## Maximum atomic spin moment and gap between filled and empty levels calculated for point defects in crystals that contain oxygen

Calculated values of maximum atomic spin moment and gap between filled and empty levels are given below for 9 point defects in crystals that contain oxygen. All were obtained with revTPSS using VASP. All crystal structures had first been relaxed with PBEsol before the values were calculated.

| crystal | crystal structure | defect | max. spin moment of an atom (μB) | gap between filled and empty levels (eV) |
|---|---|---|---|---|
| Mg2Zn2CdO5 | R3m | Zn vacancy (site 1 of 2), cell of 29 atoms | 0.377 | 0.0 |
| ZrHfO4 | P-4m2 | 12.5% Ta, +1.2% biaxial strain in the (001) plane | 0.544 | 0.0 |
| YAl3O6 | R3 | Y vacancy, cell of 39 atoms | 0.447 | 0.0 |
| LaYTa2O8 | P2 | Ta interstitial, cell of 25 atoms | 0.363 | 0.1 |
| YClO | P4/nmm | Se-doped, −1.5% biaxial strain in the (001) plane, cell of 24 atoms | 0.426 | 0.2 |
| TaAlO4 | P2/c | Mo-doped, cell of 24 atoms | 0.787 | 0.3 |
| SnC3O8 | C2 | Ga-doped, cell of 24 atoms | 0.305 | 0.5 |
| SiGeO4 | P-42_1m | 12.5% N | 0.558 | 0.7 |
| LiTaO3 | Cmcm | Br-doped, cell of 30 atoms | 0.311 | 0.8 |

No systematic connection is found between the gap between filled and empty levels and the maximum atomic spin moment of the crystals listed. Among the crystals listed, Mo-doped TaAlO4 has the largest maximum atomic spin moment, at 0.787 μB, and Ga-doped SnC3O8 the smallest, at 0.305 μB.